For 7 point defects in crystals that contain oxygen, the table gives the gap between filled and empty levels, maximum atomic spin moment and change in volume per atom. The calculations used HSE06 as implemented in the unnamed code.

\begin{tabular}{lrrrrr}
\hline
crystal & crystal structure & defect & gap between filled and empty levels (eV) & max. spin moment of an atom (μB) & change in volume (\%) \\
\hline
BaWO4 & I4\_1/a & Cs-doped, cell of 24 atoms & 0.476 & 0.3 & 4.9 \\
SrCaO4 & C2 & La-doped, cell of 54 atoms & 3.212 & 0.5 & 1.7 \\
TiO2 & I4\_1/amd & Ru-doped, cell of 30 atoms & 2.139 & 1.2 & 0.6 \\
ZrO2 & P2\_1/c & Zn-doped, cell of 24 atoms & 1.741 & 0.8 & 0.3 \\
La2O3 & P-3m1 & V-doped, cell of 45 atoms & 3.175 & 1.5 & -0.6 \\
HfO2 & P2\_1/c & Rh-doped, cell of 24 atoms & 2.005 & 0.5 & -0.8 \\
SrTiO3 & I4/mcm & Ru-doped, cell of 40 atoms & 2.219 & 3.1 & -1.1 \\
\hline
\end{tabular}

Where the maximum atomic spin moment is larger, the change in volume per atom is usually smaller. The tendency does not hold for Ru-doped TiO2 and Rh-doped HfO2. Although the maximum atomic spin moment of Ru-doped TiO2 is larger (1.2 μB against 0.5 μB), its change in volume per atom is larger (0.6 % against −0.8 %). Cs-doped BaWO4 has the largest change in volume per atom, at 4.9 %, and Ru-doped SrTiO3 the smallest, at −1.1 %.